Calculated bulk modulus, minimum optical phonon frequency, Poisson's ratio and Debye temperature for crystals that contain tin

The table lists bulk modulus, minimum optical phonon frequency, Poisson's ratio and Debye temperature for 13 crystals that contain tin. All values were calculated with r2SCAN in the unnamed code.

\begin{tabular}{lrrrr}
\hline
crystal & bulk modulus (GPa) & min. optical phonon at Γ (cm⁻¹) & Poisson's ratio & elastic Debye temperature (K) \\
\hline
CuAgSn (I4/mmm) & 77 & 65 & 0.396 & 179.60 \\
CuAg2Sn (I-4m2) & 96 & 83 & 0.405 & 186.79 \\
CuAuSn2 (P-3m1) & 90 & 81 & 0.340 & 218.31 \\
CuAgSn2 (P-3m1) & 75 & 90 & 0.326 & 231.09 \\
CuPdSn2 (P-3m1) & 102 & 116 & 0.347 & 249.31 \\
RuSn2 (I4/mcm) & 133 & 81 & 0.280 & 329.39 \\
GeSn4C3 (P-43m) & 103 & 97 & 0.245 & 389.22 \\
Ba3Sn2O7 (I4/mmm) & 125 & 73 & 0.269 & 421.56 \\
Si5Ge6Sn (C2) & 78 & 82 & 0.203 & 428.37 \\
SnN3 (R-3m) & 113 & 113 & 0.291 & 449.70 \\
MgZnSn4O10 (Amm2) & 156 & 78 & 0.325 & 464.60 \\
MgSnN2 (P3m1) & 127 & 135 & 0.286 & 485.09 \\
SrSn2PbO6 (P4/mmm) & 169 & -83 & 0.259 & 492.52 \\
\hline
\end{tabular}

MgSnN2 has the highest minimum optical phonon frequency in the table, 135 cm⁻¹. SrSn2PbO6 has the lowest minimum optical phonon frequency, -83 cm⁻¹. The minimum optical phonon frequency does not follow the bulk modulus in any clear way in these data. The mean minimum optical phonon frequency is 23 cm⁻¹ over the 3 crystals that contain oxygen. Over the others it is 94 cm⁻¹. Imaginary phonon frequencies are listed here as negative numbers. Any such entry shows that the structure is unstable in this form.